For 14 single layers I computed the energy above the bulk and band gap with rVV10 in VASP. The table gives the results.

```
crystal     energy above the bulk (J/m²)  band gap (eV)
ScSbSe3                             0.45           1.15
NiPS4                               0.40           0.00
PtMoSeS3                            0.42           0.32
InS                                 0.32           1.50
CrGa2S4                             0.40           0.00
CrTe2                               0.57           0.00
MoTeS                               0.43           1.26
GeBi2Te2S2                          0.41           0.77
AgBP2S6                             0.30           1.25
FeBr2                               0.29           0.00
HfSnTe2Se2                          0.36           0.00
GeSnSb4Te8                          0.47           0.16
SnO                                 0.39           2.50
TiPBr                               0.40           1.34
```

Knowing the band gap of a crystal here says little about its energy above the bulk. The band gap hardly separates MoTeS (1.26 eV) from AgBP2S6 (1.25 eV), but the energy above the bulk does, at 0.43 J/m² and 0.30 J/m².